# Work function and surface energy of films with (10-11) faces: calculated values

The table below lists the work function and surface energy of 11 films with (10-11) faces, as they were calculated with r2SCAN in GPAW.

```
crystal         crystal structure    film  work function (eV)  surface energy (J/m²)
Ba2N(10-11)                  R-3m  16.8 Å               2.037                   0.30
Ca2N(10-11)                  R-3m   9.1 Å               2.394                   0.72
Y2C(10-11)                   R-3m  15.2 Å               2.840                   1.24
Hf2SeN2(10-11)              P-3m1   5.6 Å               3.228                   2.15
Sc(10-11)                     hcp   5.0 Å               3.360                   1.24
ZrB2(10-11)                P6/mmm   6.5 Å               3.959                   2.92
In(10-11)                    R-3m   8.6 Å               3.965                   0.33
RhPb(10-11)                P6/mmm  12.1 Å               4.183                   1.07
Al(10-11)                    R-3m   5.8 Å               4.271                   0.75
AlB2(10-11)                P6/mmm   6.1 Å               4.553                   1.70
MoB2(10-11)                P6/mmm  10.2 Å               4.950                   0.95
```

No clear relation between the surface energy and the work function appeared in this table. The values of the work function spanned the range between Ba2N(10-11), with 2.037 eV, and MoB2(10-11), with 4.950 eV. For the 3 crystals that contain nitrogen, the mean work function was 2.553 eV. For the rest of the table it was 4.010 eV.